**A table of crystals that contain titanium with their volume per atom and density**

We consider 16 crystals that contain titanium. Their volume per atom and density, given in the table, are results of r2SCAN calculations carried out in VASP.

```
crystal              volume per atom (Å³)  density (g/cm³)
TiTaNbN3 (C2/c)                    10.349              9.7
Ti3Nb2Ru5 (P2/m)                   14.975              9.3
TiTa2Cr2C5 (I4/mmm)                10.359              9.2
TiTa2Si6 (C222)                    14.276              7.5
Ti3WSi5Ge3 (P2)                    14.450              6.6
ZrHfTi2O8 (Amm2)                   10.488              6.5
Ti2TaRuO8 (Pmmm)                   10.906              6.4
Ba4Ti3O10 (Cmce)                   13.887              6.0
Ti3Al2Mo3C4 (P3m1)                 12.402              6.0
Zr2HfTiS4O4 (C2)                   18.161              4.6
ZrTiSi4 (Amm2)                     15.497              4.5
Ti5SiB2 (I4/mcm)                   13.405              4.5
TiSiO4 (Pmn2_1)                     9.105              4.3
Ti3NbAl12 (Im-3m)                  15.507              3.7
Li2TiN2 (P-3m1)                     8.776              3.4
Li2TiAl (Heusler)                  14.743              2.5
```

The volume per atom is largest for Zr2HfTiS4O4, which reaches 18.161 Å³, and smallest for Li2TiN2, which has 8.776 Å³. For these crystals, knowing the volume per atom tells us little about the density. For any crystal, the density is obtained by dividing the mean atomic mass by the volume per atom. Expressed in u and Å³, this ratio must be multiplied by 1.6605 to give g/cm³. Although the volume per atom of Ti3Nb2Ru5, 14.975 Å³, is close to that of Li2TiAl, 14.743 Å³, their densities differ clearly: 9.3 g/cm³ against 2.5 g/cm³.